The following 17 crystals that contain aluminium are listed with their longitudinal speed of sound, Young's modulus and maximum zone-centre phonon frequency without LO shift, as calculated in VASP with PBEsol.

| crystal | structure | longitudinal speed of sound (km/s) | Young's modulus (GPa) | max. phonon at Γ, no LO shift (cm⁻¹) |
|---|---|---|---|---|
| Sc3Al2InN6 | Cm | 8.894 | 347.7 | 701 |
| MgAlSe2I | P2/m | 3.709 | 44.2 | 374 |
| Al2SbAs | P-4m2 | 5.148 | 84.5 | 355 |
| Al3NiAg2 | P4/mmm | 5.146 | 111.0 | 341 |
| Al2BAsP2 | I-4m2 | 7.366 | 135.2 | 629 |
| Al3AsP2 | P3m1 | 7.023 | 111.0 | 434 |
| Al4Pt | I4/mmm | 5.202 | 129.0 | 330 |
| AlGaIn3P5 | Imm2 | 5.389 | 96.4 | 419 |
| AlGaIn2S6 | R3 | 5.344 | 81.6 | 359 |
| Mg2AlAgSe4 | I-42m | 4.276 | 44.2 | 350 |
| Al2InBi3 | P3m1 | 3.165 | 48.2 | 284 |
| AlRu | NiAs type | 6.220 | 189.2 | 371 |
| NaAlCd2Te4 | I-42m | 3.114 | 26.4 | 307 |
| AlGaB2N4 | R3m | 10.004 | 346.4 | 1170 |
| Ti2AlW | P4/mmm | 5.676 | 204.1 | 316 |
| Al2NiRu | P4/mmm | 6.895 | 274.4 | 386 |
| TiAl4Mo | Amm2 | 6.772 | 152.8 | 380 |

In most cases, the higher the longitudinal speed of sound, the higher the maximum zone-centre phonon frequency without LO shift. One exception: Ti2AlW, with longitudinal speed of sound 5.676 km/s, has a maximum zone-centre phonon frequency without LO shift of 316 cm⁻¹, while MgAlSe2I, with longitudinal speed of sound 3.709 km/s, has 374 cm⁻¹. So Ti2AlW has the higher longitudinal speed of sound but its maximum zone-centre phonon frequency without LO shift is lower. The maximum zone-centre phonon frequency without LO shift of AlGaB2N4, 1170 cm⁻¹, is the highest in the table. That of Al2InBi3, 284 cm⁻¹, is the lowest.